# Worked example: minimum direct gaps of crystals that contain cadmium

Consider the 15 crystals that contain cadmium in the table below, whose minimum direct gaps have been obtained from GLLB-SC calculations run in GPAW 26.7.0. We start from structures that had already been relaxed with HSE06. The mean atomic mass is simply obtained from the formula of each crystal, not from the calculations.

| crystal | structure | minimum direct gap (eV) | mean atomic mass (u) |
|---|---|---|---|
| CdTiO3 | I4/mcm | 3.6 | 42 |
| Cd4SiGeO8 | P2/m | 2.4 | 48 |
| CdSiP2 | I-42d | 2.4 | 51 |
| CdP2 | Pna2_1 | 2.7 | 58 |
| CdZnS2 | I-42d | 2.8 | 60 |
| GaCd2CuS4 | I-42m | 2.0 | 61 |
| Cd2SiSnP4 | I-4 | 2.2 | 62 |
| CdS | wurtzite | 2.4 | 72 |
| Mg3CdTe4 | P-43m | 3.2 | 87 |
| Mg2ZnCdTe4 | Cm | 2.5 | 92 |
| MgCd2HgSe4 | I-42m | 1.6 | 96 |
| ZnCdPbSe3 | P3m1 | 2.2 | 104 |
| CdPb2SeS2 | P-3m1 | 1.5 | 112 |
| CdTe | zinc blende | 1.3 | 120 |
| CdTe | wurtzite | 1.4 | 120 |

The minimum direct gap and the mean atomic mass tend to move in opposite directions: where the minimum direct gap is larger, the mean atomic mass is usually lower. A case that runs against it is Mg3CdTe4, whose minimum direct gap of 3.2 eV exceeds the 2.4 eV of Cd4SiGeO8, while its mean atomic mass of 87 u is higher than the value for Cd4SiGeO8, 48 u. The 3 crystals that contain selenium have a mean minimum direct gap of 1.8 eV, while the others average 2.4 eV. The minimum direct gap ranges from 1.3 eV for CdTe (zinc blende) up to 3.6 eV for CdTiO3.